**Table of maximum gap near the Fermi level and maximum shift of a host atom for point defects in crystals that contain chlorine**

The table lists 10 point defects in crystals that contain chlorine. For each, it gives the maximum gap near the Fermi level and maximum shift of a host atom. All values were calculated with PBE in Quantum ESPRESSO.

```json
[
  {"crystal": "Au2BrCl", "crystal structure": "I4_1md", "defect": "Au-on-Cl antisite, −2.4% biaxial strain in the (001) plane, cell of 32 atoms", "max. gap near the Fermi level (eV)": 1.7, "max. shift of a host atom (Å)": 1.06},
  {"crystal": "K3BrCl2", "crystal structure": "P-6m2", "defect": "Br interstitial, cell of 25 atoms", "max. gap near the Fermi level (eV)": 3.0, "max. shift of a host atom (Å)": 2.79},
  {"crystal": "CsRbClF", "crystal structure": "P4mm", "defect": "F vacancy, cell of 31 atoms", "max. gap near the Fermi level (eV)": 4.4, "max. shift of a host atom (Å)": 1.17},
  {"crystal": "TlCl", "crystal structure": "rock salt", "defect": "Cl interstitial, cell of 33 atoms", "max. gap near the Fermi level (eV)": 2.6, "max. shift of a host atom (Å)": 0.58},
  {"crystal": "LuBi2ClO4", "crystal structure": "P4/mmm", "defect": "Bi vacancy, cell of 31 atoms", "max. gap near the Fermi level (eV)": 1.9, "max. shift of a host atom (Å)": 0.29},
  {"crystal": "CsClO4", "crystal structure": "F-43m", "defect": "O vacancy, cell of 23 atoms", "max. gap near the Fermi level (eV)": 4.9, "max. shift of a host atom (Å)": 0.54},
  {"crystal": "CsK3Cl4", "crystal structure": "Pm-3m", "defect": "K vacancy, cell of 31 atoms", "max. gap near the Fermi level (eV)": 4.9, "max. shift of a host atom (Å)": 0.22},
  {"crystal": "NaCl", "crystal structure": "rock salt", "defect": "O interstitial, cell of 33 atoms", "max. gap near the Fermi level (eV)": 3.4, "max. shift of a host atom (Å)": 0.64},
  {"crystal": "BaBrCl", "crystal structure": "P4/nmm", "defect": "Br interstitial, cell of 25 atoms", "max. gap near the Fermi level (eV)": 3.6, "max. shift of a host atom (Å)": 1.31},
  {"crystal": "Na3ICl2", "crystal structure": "P-3m1", "defect": "H interstitial, +2.4% biaxial strain in the (0001) plane, cell of 25 atoms", "max. gap near the Fermi level (eV)": 1.3, "max. shift of a host atom (Å)": 0.15}
]
```

The top value of the maximum shift of a host atom belongs to the Br interstitial in K3BrCl2: 2.79 Å. The bottom value belongs to the H interstitial in Na3ICl2: 0.15 Å. In this set, the maximum gap near the Fermi level does not follow the maximum shift of a host atom in any clear way. Consider the crystals that contain bromine. There are 3 of them. On average their maximum shift of a host atom is 1.72 Å, against 0.51 Å for the others.